Volumes per atom across crystals that contain indium

Logged here are 13 crystals that contain indium with their volumes per atom, computed at the r2SCAN level using VASP. Mean atomic masses are worked out from the formulae alone and are not part of the computed results.

```json
[
  {"crystal": "InBi2", "structure": "P6/mmm", "mean atomic mass (u)": 177.6, "volume per atom (Å³)": 31.3},
  {"crystal": "In2BSb3", "structure": "Imm2", "mean atomic mass (u)": 101.0, "volume per atom (Å³)": 28.7},
  {"crystal": "InAgSe2", "structure": "P-4m2", "mean atomic mass (u)": 95.2, "volume per atom (Å³)": 28.0},
  {"crystal": "InAgSn2", "structure": "P-6m2", "mean atomic mass (u)": 115.0, "volume per atom (Å³)": 26.0},
  {"crystal": "In3Ag3Bi2", "structure": "Pm", "mean atomic mass (u)": 135.8, "volume per atom (Å³)": 24.8},
  {"crystal": "GaInSe2", "structure": "R-3m", "mean atomic mass (u)": 85.6, "volume per atom (Å³)": 23.8},
  {"crystal": "AlGaIn2P4", "structure": "R3m", "mean atomic mass (u)": 56.3, "volume per atom (Å³)": 22.9},
  {"crystal": "InCuAgSn", "structure": "Pmn2_1", "mean atomic mass (u)": 101.2, "volume per atom (Å³)": 20.5},
  {"crystal": "Li3In2", "structure": "R-3m", "mean atomic mass (u)": 50.1, "volume per atom (Å³)": 18.8},
  {"crystal": "AlIn5N6", "structure": "P-4m2", "mean atomic mass (u)": 57.1, "volume per atom (Å³)": 14.6},
  {"crystal": "Ba2InOsO6", "structure": "Fm-3m", "mean atomic mass (u)": 67.6, "volume per atom (Å³)": 14.1},
  {"crystal": "Sc4AlIn3N8", "structure": "Pm", "mean atomic mass (u)": 41.5, "volume per atom (Å³)": 11.5},
  {"crystal": "ScAlIn2N4", "structure": "P2/m", "mean atomic mass (u)": 44.7, "volume per atom (Å³)": 11.3}
]
```

There is a general tendency in the table for a larger volume per atom to go with a higher mean atomic mass, although it does not hold for every pair. Compare In2BSb3 and In3Ag3Bi2. Although In2BSb3 has the larger volume per atom (28.7 Å³, with 24.8 Å³ for In3Ag3Bi2), its mean atomic mass is lower, at 101.0 u against 135.8 u. Likewise for InAgSe2 and InCuAgSn, where InAgSe2 has the larger volume per atom of the two at 28.0 Å³ (against 20.5 Å³ for InCuAgSn) but a mean atomic mass of 95.2 u, which is lower than the 101.2 u found for InCuAgSn. The 3 crystals that contain nitrogen have a mean volume per atom of 12.5 Å³, against 23.9 Å³ for the others.